I used Quantum ESPRESSO with LDA to calculate the mean nearest-neighbour distance, ionisation energy and minimum direct gap of 7 films that contain indium, and the table lists the results.

| crystal | crystal structure | film | mean nearest-neighbour distance (Å) | ionisation energy (eV) | minimum direct gap (eV) |
|---|---|---|---|---|---|
| AlGaInN3(001) | P2_1 | 14.6 Å | 1.901 | 6.348 | 1.70 |
| MgGaInO4(11-20) | R3m | 5.0 Å | 1.925 | 6.095 | 1.70 |
| GaInN2(11-20) | – | 8 Å, In at the surface | 1.938 | 5.676 | 0.78 |
| In2O3(0001) | R-3c | 4.8 Å | 2.006 | 5.830 | 1.20 |
| GaInAsN(11-20) | R3m | 3.7 Å | 2.023 | 5.625 | 1.85 |
| InN(10-10) | wurtzite | 12.2 Å | 2.086 | 5.394 | 0.22 |
| ScInN2(010) | Pmmn | 6.8 Å | 2.215 | 4.429 | 1.91 |

- Crystals with a higher ionisation energy mostly have a smaller mean nearest-neighbour distance.
- The tendency does not hold for In2O3(0001) and GaInN2(11-20). The ionisation energy is 5.830 eV for In2O3(0001) and 5.676 eV for GaInN2(11-20), so it is higher for In2O3(0001), whereas the mean nearest-neighbour distance of In2O3(0001) (2.006 Å) is larger than that of GaInN2(11-20) (1.938 Å).
- At 6.348 eV, the ionisation energy of AlGaInN3(001) is the highest in the set. The lowest ionisation energy belongs to ScInN2(010), with 4.429 eV.
- Averaged over the 4 crystals that contain gallium, the ionisation energy is 5.936 eV. For the rest of the table, the mean is 5.218 eV.